Listed below are 17 crystals that contain tantalum with their effective electron mass and band gap, all calculated with r2SCAN in VASP.

| crystal | structure | electron mass (mₑ) | band gap (eV) |
|---|---|---|---|
| Hf2TaIrO8 | Cmm2 | 0.648 | 1.11 |
| LaTaO4 | Cmc2_1 | 1.513 | 3.84 |
| TaBiO4 | Cmmm | 0.672 | 2.11 |
| LaTaSn2O6 | Fm-3m | 0.285 | 1.60 |
| TaNbAl2O8 | Cmmm | 0.938 | 2.03 |
| LiTaO3 | C2/m | 1.317 | 4.68 |
| ScTaPb2O6 | Pmm2 | 0.341 | 2.95 |
| Rb2KTaO8 | I-42m | 1.485 | 3.80 |
| LaScTaNbO8 | P2 | 2.109 | 4.02 |
| Y2TaNbO8 | Immm | 1.082 | 2.77 |
| Ta8Ag2O21 | C2/m | 1.725 | 2.61 |
| Ta4Nb2O15 | Cm | 1.811 | 3.20 |
| TaAgN2 | R-3m | 0.368 | 1.16 |
| Sc6TaNbO14 | C2 | 1.795 | 3.53 |
| NaTaO3 | R-3 | 2.173 | 5.17 |
| TaNbAg2O6 | R32 | 0.482 | 1.81 |
| TaNbAl2O8 | Immm | 0.936 | 2.03 |

Sorting by band gap shows a tendency: the larger the band gap, the larger the effective electron mass, with some departures. Consider LiTaO3 and Ta4Nb2O15. Although the band gap of LiTaO3 is larger (4.68 eV against 3.20 eV), its effective electron mass is smaller: 1.317 mₑ against 1.811 mₑ. Values of effective electron mass range from 0.285 mₑ for LaTaSn2O6 up to 2.173 mₑ for NaTaO3.